**Point defects in crystals that contain oxygen: maximum atomic spin moment and maximum gap near the Fermi level**

We calculate the maximum atomic spin moment and maximum gap near the Fermi level of 10 point defects in crystals that contain oxygen with HSE06@PBE, using GPAW 26.7.0, and collect the values in the table below. A relaxation with LDA provides the crystal structures used here.

| crystal | crystal structure | defect | max. spin moment of an atom (μB) | max. gap near the Fermi level (eV) |
|---|---|---|---|---|
| CaZrO3 | P3m1 | Zr vacancy, +2% biaxial strain in the (0001) plane, cell of 29 atoms | 0.49 | 2.724 |
| LaYO3 | P-3m1 | N-doped, cell of 30 atoms | 0.22 | 3.535 |
| Si2N2O | Cmc2_1 | Cl-doped, cell of 30 atoms | 0.17 | 4.504 |
| LaYTa2O8 | C2 | Y-on-Ta antisite (site 2 of 2), cell of 24 atoms | 0.30 | 4.095 |
| LaTaO4 | Cmc2_1 | La vacancy, cell of 23 atoms | 0.28 | 2.937 |
| LuAlO3 | R32 | 16.7% P | 0.28 | 1.817 |
| CaHf2O5 | Cmcm | H-doped, cell of 32 atoms | 0.12 | 5.121 |
| Li2Si2O5 | Ccc2 | N-doped, cell of 36 atoms | 0.26 | 3.839 |
| LiAsO3 | R-3 | As vacancy, cell of 39 atoms | 0.40 | 2.817 |
| MgSiO3 | C2/m | N-doped, cell of 30 atoms | 0.27 | 3.248 |

In most cases, a crystal with a larger maximum atomic spin moment has a smaller maximum gap near the Fermi level. An exception is the Y-on-Ta antisite in LaYTa2O8: its maximum atomic spin moment of 0.30 μB is larger than that of N-doped MgSiO3 (0.27 μB), while its maximum gap near the Fermi level of 4.095 eV is larger than that of N-doped MgSiO3 (3.248 eV). Likewise, the As vacancy in LiAsO3 has a larger maximum atomic spin moment than LuAlO3 with 16.7% P (0.40 μB versus 0.28 μB) and still has a maximum gap near the Fermi level that is larger, with 2.817 eV against 1.817 eV. The maximum atomic spin moment ranges from 0.12 μB for H-doped CaHf2O5 to 0.49 μB for the Zr vacancy in CaZrO3.